Crystals that contain phosphorus, with computed density and mean nearest-neighbour distance

Calculations with r2SCAN+SOC in VASP 6.6.1 were carried out for 7 crystals that contain phosphorus, and the resulting density and mean nearest-neighbour distance are tabulated below. No calculation is needed for the mean atomic mass, which is determined by the formula of each crystal.

| crystal | structure | density (g/cm³) | mean atomic mass (u) | mean nearest-neighbour distance (Å) |
|---|---|---|---|---|
| InB2PN2 | P3m1 | 4.864 | 33 | 1.669 |
| BP | zinc blende | 2.982 | 21 | 1.962 |
| TaP | I4_1md | 11.161 | 106 | 2.527 |
| GaB2PN2 | P3m1 | 4.256 | 25 | 1.653 |
| AlB2PN2 | P3m1 | 3.114 | 18 | 1.654 |
| GaP | zinc blende | 4.127 | 50 | 2.361 |
| InP | zinc blende | 4.710 | 73 | 2.556 |

The largest mean nearest-neighbour distance in the table is found for InP, at 2.556 Å, and the smallest mean nearest-neighbour distance for GaB2PN2, at 1.653 Å. The mean nearest-neighbour distance and the mean atomic mass are seen to rise together in most cases, so that crystals with a larger mean nearest-neighbour distance tend to show a higher mean atomic mass. Exceptions do occur. For BP, a mean nearest-neighbour distance of 1.962 Å is found together with a mean atomic mass of 21 u, and for InB2PN2, a mean nearest-neighbour distance of 1.669 Å together with a mean atomic mass of 33 u. Thus BP has the larger mean nearest-neighbour distance, but its mean atomic mass is lower. If one element is taken down its group as in AlB2PN2 1.654 Å, GaB2PN2 1.653 Å, InB2PN2 1.669 Å, the mean nearest-neighbour distance is found to go up and down rather than in a single direction.

It should be kept in mind that such calculations cannot establish whether every crystal listed can be made. Some are known only on paper.